The table below lists the surface energy and mean nearest-neighbour distance of 11 films with (100) faces, all calculated with PET-OMat-S in UPET 0.3.1.

```
crystal,crystal structure,film,surface energy (J/m²),mean nearest-neighbour distance (Å)
LiLaBi2(100),P4/nmm,4.5 Å,0.62,2.9329
CuAuSn(100),I4/mmm,8.1 Å,0.75,2.6787
Cd3SeS2(100),Imm2,10.4 Å,0.32,2.5472
Al3Cu3Ru4(100),C2/m,21.8 Å,1.38,2.5277
TiTaSi4(100),Amm2,3.5 Å,1.94,2.4786
GaAlAs2(100),C2,20.3 Å,0.64,2.4739
YCoIrSi2(100),I-4m2,9.9 Å,2.00,2.4519
NbPSe(100),Immm,5.1 Å,1.03,2.4413
PbO2(100),rutile,12.5 Å,0.69,2.1837
HfTiN(100),Cmmm,3.5 Å,2.07,2.1359
Sc2AlIn2N5(100),C2/m,4.6 Å,2.14,2.0906
```

The highest surface energy in the table belongs to Sc2AlIn2N5(100) (2.14 J/m²), and the lowest to Cd3SeS2(100) (0.32 J/m²). Crystals with a larger mean nearest-neighbour distance tend to have a lower surface energy, although the trend is not without exceptions. The trend does not hold for TiTaSi4(100) and PbO2(100). Although the mean nearest-neighbour distance of TiTaSi4(100) is larger (2.4786 Å compared with 2.1837 Å), its surface energy of 1.94 J/m² is higher than the 0.69 J/m² of PbO2(100). A further exception is CuAuSn(100) compared with GaAlAs2(100): the mean nearest-neighbour distance of CuAuSn(100) is larger (2.6787 Å against 2.4739 Å), yet its surface energy is higher (0.75 J/m² against 0.64 J/m²). For GaAlAs2(100) the mean nearest-neighbour distance is 2.4739 Å and the surface energy 0.64 J/m². For YCoIrSi2(100) the values are 2.4519 Å and 2.00 J/m², so only the surface energy differs appreciably.